Below are the mean nearest-neighbour distance, density and formation energy of 14 crystals that contain titanium. The values are results of PBEsol calculations carried out with GPAW 26.7.0. Values of the mean atomic mass follow from the composition and were not obtained from the calculations.

```
crystal        structure  mean nearest-neighbour distance (Å)  mean atomic mass (u)  density (g/cm³)  formation energy (eV/atom)
Ba4ZrTi2SnO12       Pmm2                                2.125                 52.35            6.381                      -3.023
TiNbAl3IrRu4        Amm2                                2.560                 81.82            9.710                      -0.675
Rb4TiSe4           P-43m                                2.846                 78.40            3.687                      -1.164
BaSrZrTiO6         F-43m                                2.157                 46.00            5.774                      -3.282
HfTiTa2Si8            P2                                2.557                 67.74            7.710                      -0.590
TiAl10W             P312                                2.758                 41.79            4.455                      -0.170
ZrHfTi2Ge4          P2/m                                2.686                 82.00            7.997                      -0.561
Ba3TiSn2O9        P4/mmm                                2.185                 56.08            6.868                      -2.592
TiNbSi2Ge2          F222                                2.575                 57.03            6.356                      -0.559
TiTa3Co8           P-4m2                                2.472                 88.52           12.082                      -0.280
TiMnCo2          Heusler                                2.495                 55.17            7.666                      -0.264
TiTa2AlCo8          P3m1                                2.435                 75.68           10.508                      -0.300
LuScTi2O7           C2/m                                1.884                 38.88            4.775                      -3.344
SrHfTiPbO6          Pmmm                                2.143                 61.72            7.902                      -2.856
```

With 12.082 g/cm³, TiTa3Co8 has the highest density in the table, while Rb4TiSe4 has the lowest, 3.687 g/cm³. A higher density usually goes together with a higher mean atomic mass in this table.

TiMnCo2 has a higher density than Rb4TiSe4 (7.666 g/cm³ against 3.687 g/cm³), but its mean atomic mass is lower (55.17 u against 78.40 u). Density is mean atomic mass over volume per atom. The atoms of Rb4TiSe4 are heavier than those of TiMnCo2, but the volume per atom of Rb4TiSe4 (35.3 Å³ against 11.9 Å³) is larger by a greater factor, so Rb4TiSe4 is less dense.